**Volume per atom and density of states near the Fermi level of crystals of two elements**

This table gives calculated values of the volume per atom and density of states near the Fermi level for 8 crystals of two elements. The calculations used PBEsol+D3(BJ)-ATM as implemented in the unnamed code.

```
crystal            volume per atom (Å³)  DOS within 0.2 eV of the Fermi level (states/eV per atom)
TaS2 (rutile)                    19.234                                                        0.5
TaS2 (P6_3/mmc)                  18.001                                                        0.7
TiCu (P4/nmm)                    13.329                                                        0.6
TaS2 (fluorite)                  17.263                                                        1.3
AlCu (WC type)                   12.783                                                        0.2
NbSe2 (P6_3/mmc)                 20.238                                                        0.9
TiTe2 (CdI2 type)                23.726                                                        0.5
TaSe2 (P6_3/mmc)                 20.320                                                        0.8
```

Knowing the density of states near the Fermi level of a crystal in this table says little about its volume per atom. The largest volume per atom in the table belongs to TiTe2 (23.726 Å³), the smallest to AlCu (12.783 Å³).